Crystals of space group P-6m2: density and mean nearest-neighbour distance

The table lists the density and mean nearest-neighbour distance of 16 crystals of space group P-6m2, calculated with optB86b-vdW in VASP 6.6.1. Unlike the other columns, the mean atomic mass comes from the formula alone, not from the calculations.

| crystal | density (g/cm³) | mean atomic mass (u) | mean nearest-neighbour distance (Å) |
|---|---|---|---|
| SiGe2C | 3.57 | 46.34 | 2.16 |
| NbWS4 | 6.01 | 67.50 | 2.45 |
| GaInTe2 | 5.48 | 109.94 | 2.70 |
| In2Ni3Cu | 8.20 | 78.21 | 2.51 |
| VMoN2 | 7.83 | 43.73 | 2.10 |
| NbWSe4 | 7.70 | 98.77 | 2.58 |
| Ti4ZnSnN2 | 6.14 | 50.45 | 2.28 |
| WTeS | 8.88 | 114.50 | 2.58 |
| NbTeS | 6.22 | 84.19 | 2.65 |
| Zr5C2N3 | 6.80 | 52.22 | 2.33 |
| In2Ni3Pd | 8.74 | 85.36 | 2.55 |
| TaTeS | 8.39 | 113.54 | 2.65 |
| In2Ni3Ag | 8.50 | 85.60 | 2.59 |
| Ta2W3C5 | 14.89 | 97.35 | 2.21 |
| B2PN | 2.10 | 16.65 | 1.69 |
| NbWTe4 | 8.38 | 131.19 | 2.77 |

Crystals with a higher mean atomic mass mostly have a larger mean nearest-neighbour distance as well. Ta2W3C5 runs against this tendency: its mean atomic mass is higher than that of In2Ni3Cu (97.35 u against 78.21 u), yet its mean nearest-neighbour distance is smaller (2.21 Å against 2.51 Å). Compare NbWSe4 with NbTeS as well. Here the higher mean atomic mass belongs to NbWSe4 (98.77 u, while NbTeS has 84.19 u), and still NbWSe4 shows a smaller mean nearest-neighbour distance, namely 2.58 Å against 2.65 Å. The mean nearest-neighbour distance grows steadily as we replace one element by the next one down its group: NbWS4 2.45 Å, NbWSe4 2.58 Å, NbWTe4 2.77 Å. Of all entries, NbWTe4 has the largest mean nearest-neighbour distance, at 2.77 Å, and B2PN the smallest mean nearest-neighbour distance, at 1.69 Å.